Crystals that contain strontium and their calculated net spin moments per atom

The net spin moments per atom given here for 8 crystals that contain strontium were obtained by calculation, with r2SCAN as the method and VASP 6.6.1 as the code. These calculations start from structures relaxed in a preceding step with PBE+U. The mean atomic mass is not a calculated result. It follows directly from the chemical formula.

| crystal | structure | net moment per atom (μB) | mean atomic mass (u) |
|---|---|---|---|
| Sr2NiWO6 | I4/m | 0.000 | 51 |
| Sr3AlCoO6 | R-3c | 0.000 | 40 |
| SrLiV2O6 | Cmmm | 0.096 | 29 |
| SrVSiO5 | C2/c | 0.125 | 31 |
| Sr2Zn5Ni2F18 | P-1 | 0.148 | 36 |
| Sr2MnB6O12 | R-3 | 0.238 | 23 |
| Sr3MnNiO6 | C2/c | 0.454 | 43 |
| SrMnZnF6 | P-31c | 0.555 | 36 |

If the crystals that contain manganese are taken separately, their 3 values of net spin moment per atom average 0.416 μB, whereas the others average 0.074 μB. Sorting the table by mean atomic mass does not bring the net spin moment per atom into any recognisable order.